**Calculated density and mean nearest-neighbour distance for crystals that contain antimony**

This table holds density and mean nearest-neighbour distance of 10 crystals that contain antimony. Each value is an HSE06 result from the unnamed code.

| crystal | structure | density (g/cm³) | mean nearest-neighbour distance (Å) |
|---|---|---|---|
| Al2InSb2P | P3m1 | 4.39 | 2.5963 |
| Ga4SbP3 | P-43m | 4.58 | 2.4222 |
| Al2Ga2GeSb2Te | C2 | 4.72 | 2.5425 |
| ZnSiSbAs | I2_12_12_1 | 4.91 | 2.4674 |
| Ga5Sb3P2 | R3m | 5.08 | 2.4815 |
| GaSb | zinc blende | 5.50 | 2.6585 |
| Ga3In2Sb5 | R3m | 5.54 | 2.7010 |
| In4BiSb3 | P-43m | 5.98 | 2.8507 |
| In2BiSb | P-4m2 | 6.34 | 2.8655 |
| GeSb | Pmna | 6.75 | 2.8373 |

Of all entries, In2BiSb shows the largest mean nearest-neighbour distance (2.8655 Å) and Ga4SbP3 the smallest (2.4222 Å). Sorting by mean nearest-neighbour distance brings out a trend. A larger mean nearest-neighbour distance generally means a higher density. The tendency does not always hold. For Al2InSb2P, the mean nearest-neighbour distance is larger than for ZnSiSbAs (2.5963 Å against 2.4674 Å), and still its density is lower (4.39 g/cm³ against 4.91 g/cm³).